For 13 crystals that contain germanium, the formation energy and volume per atom were calculated with PBE using CP2K, and the values are given below.

<table>
<tr><th>crystal</th><th>structure</th><th>formation energy (eV/atom)</th><th>volume per atom (Å³)</th></tr>
<tr><td>GePb2C</td><td>P3m1</td><td>1.0132</td><td>26.5</td></tr>
<tr><td>GePb5C2</td><td>R3m</td><td>0.8327</td><td>26.2</td></tr>
<tr><td>LiGe2C4</td><td>Amm2</td><td>0.5828</td><td>12.5</td></tr>
<tr><td>TaSi2Ge2PbC2</td><td>P2</td><td>0.4900</td><td>18.7</td></tr>
<tr><td>Si7Ge2C</td><td>R3m</td><td>0.2106</td><td>19.0</td></tr>
<tr><td>GeSn</td><td>R-3m</td><td>0.1109</td><td>30.5</td></tr>
<tr><td>GeSnCO</td><td>R3m</td><td>0.0876</td><td>15.4</td></tr>
<tr><td>Cr3Ge</td><td>Pm-3n</td><td>−0.0523</td><td>12.0</td></tr>
<tr><td>CoPtSiGe</td><td>P4mm</td><td>−0.2508</td><td>14.0</td></tr>
<tr><td>YTaSiGe</td><td>Pc</td><td>−0.4495</td><td>18.6</td></tr>
<tr><td>NbGeO4</td><td>P2/c</td><td>−1.9846</td><td>10.9</td></tr>
<tr><td>Si3GeO8</td><td>Immm</td><td>−2.2660</td><td>8.5</td></tr>
<tr><td>Hf2SiGeO8</td><td>C2/m</td><td>−2.7000</td><td>10.8</td></tr>
</table>

Crystals with a larger volume per atom tend to have a higher formation energy as well. Against the trend, a larger volume per atom is found for GeSn than for LiGe2C4 (30.5 Å³ and 12.5 Å³), whereas the formation energy of GeSn is lower: 0.1109 eV/atom, compared with 0.5828 eV/atom. The 4 crystals that contain oxygen have a mean formation energy of −1.7158 eV/atom. For the others, the mean is 0.2764 eV/atom.